Mean nearest-neighbour distance and surface energy for films that contain tantalum

Listed here are 8 films that contain tantalum with their mean nearest-neighbour distance and surface energy. All values were calculated with PET-MAD-S 1.6 in UPET 0.3.1.

\begin{tabular}{lrrrr}
\hline
crystal & crystal structure & film & mean nearest-neighbour distance (Å) & surface energy (J/m²) \\
\hline
TaNbP2(010) & Imm2 & 8.4 Å & 2.47 & 2.8 \\
Ta2V(110) & I4/mmm & 9.0 Å & 2.61 & 2.7 \\
Ta2AsP(010) & Imm2 & 6.8 Å & 2.50 & 2.6 \\
TaNbAsP(010) & Imm2 & 8.5 Å & 2.52 & 2.6 \\
ZrTaN2(010) & C2/m & 6.1 Å & 2.11 & 2.5 \\
TaW2MoN4(11-20) & P3m1 & 7.2 Å & 2.09 & 2.5 \\
TiTaSiGe(100) & Pmn2\_1 & 3.5 Å & 2.52 & 1.8 \\
TaInS2(11-20) & P-6m2 & 8.3 Å & 2.51 & 1.1 \\
\hline
\end{tabular}

At 2.8 J/m², the surface energy of TaNbP2(010) is the highest in the table, while TaInS2(11-20) has the lowest, 1.1 J/m². No clear connection between mean nearest-neighbour distance and surface energy appears in these data.

A mean surface energy of 2.7 J/m² holds for the 3 crystals that contain phosphorus, against 2.1 J/m² for all others. For TaNbAsP(010) and TaInS2(11-20), the mean nearest-neighbour distance is nearly identical (2.52 Å, 2.51 Å), while the surface energy is 2.6 J/m² and 1.1 J/m² respectively.